Calculated density of states near the Fermi level and mean nearest-neighbour distance of films with (11-20) faces

Here we look at 14 films with (11-20) faces. Their density of states near the Fermi level and mean nearest-neighbour distance, as listed below, are results of calculations with r2SCAN, performed in VASP 6.6.1.

| crystal | crystal structure | film | DOS within 0.2 eV of the Fermi level (states/eV per atom) | mean nearest-neighbour distance (Å) |
|---|---|---|---|---|
| TaB2(11-20) | P6/mmm | 9.3 Å | 0.3 | 1.9832 |
| ZrHf2CN(11-20) | R3m | 6.5 Å | 0.8 | 2.1145 |
| MoSiC2(11-20) | R3m | 9.3 Å | 0.4 | 1.8943 |
| TiSe(11-20) | – | 8 Å, Se at the surface | 0.8 | 2.4981 |
| TiNbC2(11-20) | R-3m | 6.2 Å | 0.6 | 2.0686 |
| ZrHfN2(11-20) | P-6m2 | 9.4 Å | 0.4 | 2.1702 |
| ScCu2IN2(11-20) | P-6m2 | 9.7 Å | 0.6 | 2.1047 |
| IrRu(11-20) | R-3m | 4.0 Å | 1.2 | 2.5202 |
| Ag3Pd(11-20) | P-6m2 | 4.2 Å | 0.4 | 2.7632 |
| Zr2CS(11-20) | P6_3/mmc | 6.8 Å | 0.5 | 2.3211 |
| TaAlSiC(11-20) | R3m | 4.5 Å | 0.4 | 2.1603 |
| Cu2AgSn(11-20) | P-6m2 | 4.1 Å | 0.3 | 2.4987 |
| TiTaC(11-20) | P3m1 | 6.1 Å | 0.7 | 2.0711 |
| PdTeSe(11-20) | P3m1 | 7.8 Å | 0.5 | 2.5780 |

Of the crystals in the table, Ag3Pd(11-20) has the largest mean nearest-neighbour distance, 2.7632 Å, and MoSiC2(11-20) has the smallest, 1.8943 Å. If we compare density of states near the Fermi level and mean nearest-neighbour distance, no consistent pattern emerges in this set.